# Maximum gap near the Fermi level and distance to the site's neighbours of point defects in crystals that contain oxygen

The 18 point defects in crystals that contain oxygen in the table come with their maximum gap near the Fermi level and distance to the site's neighbours. These are PBEsol results from VASP.

```
crystal    crystal structure                                                               defect  max. gap near the Fermi level (eV)  mean distance to neighbours (Å)
LiTaO3                  Cmcm                                                              16.7% F                                3.66                            2.651
WO2                        –                                                       12.5% P, sheet                                1.12                            2.414
MgO                rock salt                                           In-doped, cell of 32 atoms                                3.41                            2.253
MgAlInO4                 R3m                                           Bi-doped, cell of 28 atoms                                1.90                            2.228
ScInO3                   R-3                                                             12.5% Sn                                2.64                            2.154
ZrTiO4                  Pnc2                                           Hf-doped, cell of 24 atoms                                3.14                            2.073
ZrO2                P4_2/nmc                                                             6.25% Ag                                2.85                            2.068
MgZnO2                    P2                                                             12.5% Ga                                1.52                            2.058
SrTiO3                I4/mcm                                           Zr-doped, cell of 40 atoms                                2.15                            2.055
Mg2TiSiO6                 R3                                           Nb-doped, cell of 40 atoms                                3.44                            2.013
NbFeO4                 I-4m2                                           Co-doped, cell of 36 atoms                                0.26                            2.008
HfO2                I4_1/amd  Pd-doped, −0.5% biaxial strain in the (001) plane, cell of 30 atoms                                2.12                            2.005
BaTiO3                  Pmm2    Nb-doped, −3% biaxial strain in the (100) plane, cell of 40 atoms                                1.77                            1.982
ZnAl4SnO8               C2/m                                                              12.5% N                                1.71                            1.917
Bi2S2O                     –                                    Si-doped, sheet, cell of 20 atoms                                0.91                            1.723
SiO2                  P3_221                                                              5.56% N                                4.09                            1.707
ZrHf3O8                I-42m                                                             8.33% Si                                4.10                            1.695
SnSiO4                  Cmmm                       25% F, +0.8% biaxial strain in the (001) plane                                0.81                            1.685
```

The table shows no clear link between distance to the site's neighbours and maximum gap near the Fermi level. The 3 crystals that contain zirconium have a mean maximum gap near the Fermi level of 3.36 eV. The others average 2.10 eV.